Formation energy and volume per atom across a set of crystals that contain germanium

Using GPAW with PBEsol, the formation energy and volume per atom were calculated for 12 crystals that contain germanium, and the results are collected in the table below. The mean atomic mass in the table is not a result of the calculations. It follows directly from the formula of each crystal.

```
crystal,mean atomic mass (u),formation energy (eV/atom),volume per atom (Å³)
HfW3Si6Ge2 (Cm),87.0,-0.342,14.35
Cd4Ge4As7P (R3m),81.0,0.040,25.21
VW2Ge6 (C2/m),94.9,-0.121,14.73
Si3Ge2Sn (Imm2),58.0,0.085,23.16
Si5Ge3C4 (P3m1),33.9,0.402,14.18
SiGeSn (Cm),73.1,0.067,25.37
Na2ZnGeO4 (Pmm2),31.0,-1.539,10.51
TiGeO4 (P-42_1m),30.7,-2.385,9.96
HfNb3Ge4 (Pmmn),93.5,-0.357,16.88
ZrVCo6Ge5 (P-6m2),66.1,-0.369,12.69
Ti3CoNi2Si2Ge (Pm),49.9,-0.812,12.97
Ge3C (Imm2),57.5,0.421,17.02
```

Of the crystals in the table, SiGeSn has the largest volume per atom, at 25.37 Å³, and TiGeO4 has the smallest volume per atom, at 9.96 Å³. As a rough trend, the formation energy is higher for crystals whose volume per atom is larger. Cd4Ge4As7P and Si5Ge3C4 go against this tendency. Cd4Ge4As7P has the larger volume per atom of the two (25.21 Å³ against 14.18 Å³), but its formation energy (0.040 eV/atom) is lower than that of Si5Ge3C4 (0.402 eV/atom).